## Crystals that contain arsenic: Poisson's ratio and longitudinal speed of sound

We calculated the Poisson's ratio and longitudinal speed of sound of 13 crystals that contain arsenic. The method was MACE-MPA-0, and the program was MACE. Unlike the other columns, the mean atomic mass is not computed. It is fixed by the composition.

```
crystal     structure  mean atomic mass (u)  Poisson's ratio  longitudinal speed of sound (km/s)
Al4Bi2SbAs      P-4m2                 90.32             0.32                               3.915
AlGa3InAs5         C2                 72.56             0.30                               4.493
AlGaInAs3        P3m1                 72.72             0.31                               4.525
AlIn5As2P4       P3m1                 72.90             0.31                               4.672
LaYRu4As4        C2/m                 93.18             0.31                               4.858
Al4InSbAs4       Imm2                 64.42             0.31                               4.982
Al2InAs3           Cm                 65.59             0.31                               4.999
FeCoAs2        Pmn2_1                 66.16             0.25                               5.686
Al5As4P          Imm2                 46.56             0.31                               6.353
NbAsO4           Cmmm                 38.64             0.30                               6.588
Al5As2P3          R3m                 37.77             0.31                               7.093
Al3Ga2AsN4       Imm2                 35.13             0.30                               7.129
Cr6SiAs          Pm-3                 51.87             0.27                               7.195
```

The longitudinal speed of sound of Cr6SiAs is the highest in this set, at 7.195 km/s. At the other end, Al4Bi2SbAs has a longitudinal speed of sound of 3.915 km/s. In this table, the mean atomic mass mostly falls as the longitudinal speed of sound rises. A few crystals may depart from this. LaYRu4As4 and AlGa3InAs5 run against this trend. LaYRu4As4 has the higher longitudinal speed of sound (4.858 km/s against 4.493 km/s). Yet its mean atomic mass is higher, at 93.18 u against 72.56 u. The tendency also fails for FeCoAs2 compared with Al4InSbAs4. The longitudinal speed of sound is 5.686 km/s for FeCoAs2 and 4.982 km/s for Al4InSbAs4, so FeCoAs2 has the higher longitudinal speed of sound. The mean atomic mass is 66.16 u for FeCoAs2 and 64.42 u for Al4InSbAs4, so that of FeCoAs2 is higher. Splitting the table helps here. The 5 crystals that contain indium average 4.734 km/s in longitudinal speed of sound, and the rest average 6.102 km/s.